This page collects the calculated transverse speed of sound, elastic constant C44 and elastic constant C11 of 8 crystals that contain scandium, obtained with CHGNet 0.3.0 in the chgnet package.

```
crystal	structure	transverse speed of sound (km/s)	C44 (GPa)	C11 (GPa)
LaScAlBiO6	R3	2.864	55.95	220.59
ScFe2BiO6	R3	2.516	41.22	182.00
Sc2TiBiO6	R3	2.438	36.57	182.00
ScFeBi2O6	R3	2.250	38.48	159.98
ScP	rock salt	2.692	29.49	96.58
ScNiSb	half-Heusler	1.071	7.44	85.35
ScAl2	cubic Laves	2.010	14.98	82.95
K2NaScF6	Fm-3m	2.449	13.57	65.24
```

At 55.95 GPa, the elastic constant C44 of LaScAlBiO6 is the highest in the table. At 7.44 GPa, that of ScNiSb is the lowest. A higher elastic constant C44 tends to go with a higher elastic constant C11. ScFeBi2O6 and Sc2TiBiO6 are an exception. With 38.48 GPa against 36.57 GPa, ScFeBi2O6 has the higher elastic constant C44, yet its elastic constant C11 of 159.98 GPa is lower than the 182.00 GPa of Sc2TiBiO6.